# Calculated values of density, volume per atom, Fermi velocity and density of states near the Fermi level for crystals that contain tin

This table gives the density, volume per atom, Fermi velocity and density of states near the Fermi level of 10 crystals that contain tin. All values were calculated with PBE using CP2K.

```
crystal	density (g/cm³)	volume per atom (Å³)	mean Fermi velocity (×10⁵ m/s)	DOS within 0.2 eV of the Fermi level (states/eV per atom)
AuPd2Sn (P-6m2)	11.746	18.68	6.2	0.37
InCuPtSn (F-43m)	10.508	19.44	7.5	0.49
CuSn (R-3m)	7.683	19.70	11.8	0.39
CuPtSn2 (P-3m1)	10.020	20.55	8.5	0.41
CuAu2Sn (P-6m2)	11.524	20.76	9.1	0.36
InAuPdSn (F-43m)	10.658	20.91	7.5	0.52
AgPtSn2 (P-3m1)	9.842	22.79	8.3	0.42
Ag2Sn (antifluorite)	7.737	23.93	10.6	0.41
TiSn (P-3m1)	5.601	24.69	2.7	0.92
GeSnPbC (Pmm2)	6.854	24.87	6.7	0.33
```

In this set, the volume per atom is largest for GeSnPbC and smallest for AuPd2Sn. As a rule, though with some exceptions, I find a lower density for crystals whose volume per atom is larger. The tendency does not hold for InAuPdSn and CuSn. The volume per atom of InAuPdSn is larger (20.91 Å³, against 19.70 Å³ for CuSn). Its density is higher (10.658 g/cm³, against 7.683 g/cm³). Even with a larger volume per atom, InAuPdSn is denser than CuSn. The reason is the mean atomic mass, which is 134.23 u for InAuPdSn and 91.13 u for CuSn. Averaged over the 4 crystals that contain copper, the volume per atom is 20.11 Å³. For the remaining crystals, the mean is 22.64 Å³.